I calculated the minimum optical phonon frequency, elastic constant C33 and mean nearest-neighbour distance of 11 crystals that contain lanthanum with MACE-MPA-0+D3(BJ), using MACE, and the values are collected in the table below.

| crystal | structure | min. optical phonon at Γ (cm⁻¹) | C33 (GPa) | mean nearest-neighbour distance (Å) |
|---|---|---|---|---|
| La2GeBr2 | R-3m | 58 | 25.20 | 3.065 |
| LaAlTe3 | P3m1 | 31 | 28.19 | 2.814 |
| La2GeCl2 | R-3m | 67 | 34.21 | 2.964 |
| LaYGeI2 | R3m | 53 | 65.33 | 3.062 |
| LaSc2BiO6 | R3 | 93 | 117.16 | 2.143 |
| LaIn2AsO6 | P-3m1 | -277 | 148.98 | 2.179 |
| La2Hf3Ag2O10 | I4/mmm | -110 | 150.40 | 2.097 |
| La2Ag2Ge3O10 | I4/mmm | 32 | 170.50 | 2.002 |
| LaTaPb2O6 | R-3 | 19 | 179.34 | 2.166 |
| La2MnCdO6 | R-3 | 82 | 219.78 | 2.046 |
| LaMg2TaO6 | R-3 | 68 | 250.64 | 2.051 |

LaMg2TaO6 comes out on top in elastic constant C33 at 250.64 GPa, while La2GeBr2 sits at the bottom with 25.20 GPa. Where the mean nearest-neighbour distance is larger, the elastic constant C33 is mostly lower.

Compare LaYGeI2 with LaAlTe3. The mean nearest-neighbour distance of LaYGeI2 is 3.062 Å, that of LaAlTe3 2.814 Å, but the elastic constant C33 of LaYGeI2, 65.33 GPa, is higher than that of LaAlTe3, 28.19 GPa. Split by whether they contain oxygen, the crystals give mean elastic constants C33 of 176.69 GPa (those 7) and 38.23 GPa (the rest).

I should explain the minus signs in the phonon table. Each one marks an imaginary frequency, which means the structure would not stay in this form.